The table below lists the gap between filled and empty levels and maximum atomic spin moment of 6 point defects in crystals that contain sodium. All values were calculated with LDA in CP2K 2026.2. Structural relaxation preceded these calculations and was done with PBE.

| crystal | crystal structure | defect | gap between filled and empty levels (eV) | max. spin moment of an atom (μB) |
|---|---|---|---|---|
| NaBiBr2F2 | P4mm | Br-on-Na antisite, +2% biaxial strain in the (001) plane, cell of 24 atoms | 0.3 | 1.029 |
| NaH | I4/mmm | H interstitial, +1% biaxial strain in the (001) plane, cell of 33 atoms | 0.1 | 0.220 |
| NaBiS2 | R-3m | S-on-Bi antisite, cell of 28 atoms | 0.1 | 0.375 |
| NaFeO2 | C2/m | Cd-doped, cell of 32 atoms | 0.0 | 3.976 |
| NaAlO2 | R-3m | Cd-doped, +1.2% biaxial strain in the (0001) plane, cell of 28 atoms | 0.0 | 0.139 |
| Na2FeO4 | Cmcm | 25% Mg | 0.0 | 1.799 |

The maximum atomic spin moment does not follow the gap between filled and empty levels in any evident way. The 3 crystals that contain oxygen have a mean maximum atomic spin moment of 1.971 μB. For the others, the mean is 0.541 μB. The maximum atomic spin moment ranges from 0.139 μB for Cd-doped NaAlO2 to 3.976 μB for Cd-doped NaFeO2.